# Computed densities for a set of crystals of space group C2

Here we compare 11 crystals of space group C2 in terms of their densities. The values were computed with PBE, using the unnamed code. The mean atomic mass is included for reference. It comes from the formula, not from the calculations.

| crystal | density (g/cm³) | mean atomic mass (u) |
|---|---|---|
| Al2B3P5 | 2.7 | 24 |
| TaSi2 | 9.0 | 79 |
| SiGe | 3.9 | 50 |
| Ba2V3Tl5O12 | 5.5 | 75 |
| Zn3S5 | 3.6 | 45 |
| Cu2H3 | 5.8 | 26 |
| Hf2SiO6 | 4.2 | 53 |
| B3P | 2.9 | 16 |
| C | 3.5 | 12 |
| Hf16N5 | 13.0 | 139 |
| Cd2S5 | 3.5 | 55 |

- As a rule, crystals with a higher density also tend to have a higher mean atomic mass, though the tendency is not strict.
- The tendency breaks down for Cu2H3 and Cd2S5: Cu2H3 has the higher density of the two (5.8 g/cm³ against 3.5 g/cm³), yet its mean atomic mass (26 u) is lower than that of Cd2S5 (55 u).
- Why is Cd2S5 less dense than Cu2H3 when its atoms are heavier? They take up more room, 25.9 Å³ per atom against 7.5 Å³, and since density is mass over volume, that settles it.
- A further exception involves C and Al2B3P5: C has the higher density (3.5 g/cm³ against 2.7 g/cm³), yet its mean atomic mass is lower than that of Al2B3P5 (12 u against 24 u).
- The atoms of Al2B3P5 are heavier than those of C, yet Al2B3P5 is the less dense crystal. This is because each atom of Al2B3P5 occupies 15.0 Å³, while in C it occupies 5.7 Å³.
- The density is highest for Hf16N5 (13.0 g/cm³) and lowest for Al2B3P5 (2.7 g/cm³).